Calculated with r2SCAN+D3(BJ) in the unnamed code, the band gap, surface energy and mean nearest-neighbour distance of 9 films that contain gallium are collected in the table below.

```
crystal          crystal structure    film  band gap (eV)  surface energy (J/m²)  mean nearest-neighbour distance (Å)
AlGa4P5(100)                  Imm2   3.9 Å          2.247                    0.9                               2.2774
GaAlN2(100)                  P-4m2   4.7 Å          1.770                    2.6                               1.8402
AlGaInAs3(010)                Imm2   4.2 Å          1.711                    0.7                               2.4280
GaInS3(11-20)                  R3c   9.5 Å          1.501                    0.6                               2.3144
Al2GaAsP2(010)                Imm2   7.8 Å          1.498                    1.1                               2.3471
GaInAsP(11-20)                 R3m  12.4 Å          1.380                    0.8                               2.4089
GaHgSbTe(11-20)                R3m   8.9 Å          0.980                    0.4                               2.6572
GaIn2AsP2(010)                  Cc   6.2 Å          0.758                    0.9                               2.4128
Sc4AlGaN6(010)                C2/m   4.6 Å          0.000                    3.5                               2.0932
```

In most pairs, the crystal with the larger mean nearest-neighbour distance has the lower surface energy. GaIn2AsP2(010) and GaInS3(11-20) run against this tendency: GaIn2AsP2(010) has the larger mean nearest-neighbour distance (2.4128 Å against 2.3144 Å), yet its surface energy is higher, 0.9 J/m² against 0.6 J/m². Of all entries, GaHgSbTe(11-20) reaches the largest mean nearest-neighbour distance (2.6572 Å) and GaAlN2(100) the smallest (1.8402 Å).